The formation energy, heat capacity at 300 K and entropy at 298 K of crystals of space group I4_1md

Here we collect calculated values of the formation energy, heat capacity at 300 K and entropy at 298 K for 10 crystals of space group I4_1md. Every value comes from PBEsol calculations run in VASP.

| crystal | formation energy (eV/atom) | isobaric heat capacity at 300 K (J/(K·mol of atoms)) | entropy at 298 K (J/(K·mol of atoms)) |
|---|---|---|---|
| MoAs | -0.25 | 24 | 28.4 |
| RuSiO4 | -1.91 | 16 | 11.5 |
| LaAlSi | -0.71 | 23 | 28.7 |
| NbN | -1.35 | 18 | 14.2 |
| HfSnO4 | -2.67 | 19 | 19.6 |
| TaP | -1.02 | 22 | 24.2 |
| MoP | -0.71 | 22 | 21.8 |
| WP | -0.45 | 22 | 25.4 |
| TaAs | -0.60 | 23 | 30.1 |
| NbAs | -0.75 | 23 | 26.8 |

As a general trend, a crystal with a higher formation energy tends to have a higher heat capacity at 300 K too. One case running against this is WP, whose formation energy (-0.45 eV/atom) exceeds that of NbAs (-0.75 eV/atom) while its heat capacity at 300 K (22 J/(K·mol of atoms)) is lower than that of NbAs (23 J/(K·mol of atoms)). The formation energy ranges from -2.67 eV/atom for HfSnO4 up to -0.25 eV/atom for MoAs.